**Computed distance to the site's neighbours and change in volume per atom for point defects in crystals that contain gallium**

Listed here are distance to the site's neighbours and change in volume per atom for 15 point defects in crystals that contain gallium. The values were obtained from calculations with PBE in VASP.

```
crystal      crystal structure                                                                defect  mean distance to neighbours (Å)  change in volume (%)
Sc3AlGa2N6                P3m1                                            Cd-doped, cell of 36 atoms                           2.2764                   1.9
GaIn2Sb3                    Pm                                                                25% Pb                           3.0136                   3.1
GaInN2                    P3m1                                             B-doped, cell of 36 atoms                           1.7065                  -2.9
Ga3AlN4                     Pm                                                               6.25% C                           1.9749                   0.9
Al5GaP6                   C222                                                                20% Si                           2.3066                  -2.3
Ga3BP4                     R3m                                                              6.25% Si                           2.2688                   0.0
GaCuO2                P6_3/mmc                                                                25% Zn                           2.0685                   0.9
Ga2In2SbAs3                 Pm                                            Cd-doped, cell of 32 atoms                           2.6994                  -0.5
Al2GaSb2As                Imm2                                            Ge-doped, cell of 30 atoms                           2.6752                   1.2
Al3GaSb2P2                 R3m                                                              12.5% Te                           2.7799                   2.8
InGaZnO4                   R3m                                            Pb-doped, cell of 28 atoms                           2.1932                   5.0
GaBP2                      R3m  Si-doped, +1.6% biaxial strain in the (0001) plane, cell of 28 atoms                           2.2327                   0.7
Ga2O3                     C2/m                                                              8.33% Ge                           1.8133                   1.8
Al4Ga4P3N5                  Pm                                                                 20% C                           2.0220                   0.6
Al3GaP4                  P-43m                                            Ge-doped, cell of 32 atoms                           2.4197                   0.1
```

The largest distance to the site's neighbours in the table is found for GaIn2Sb3 with 25% Pb (3.0136 Å), the smallest for B-doped GaInN2 (1.7065 Å). In these data, the distance to the site's neighbours gives no clear indication of the change in volume per atom.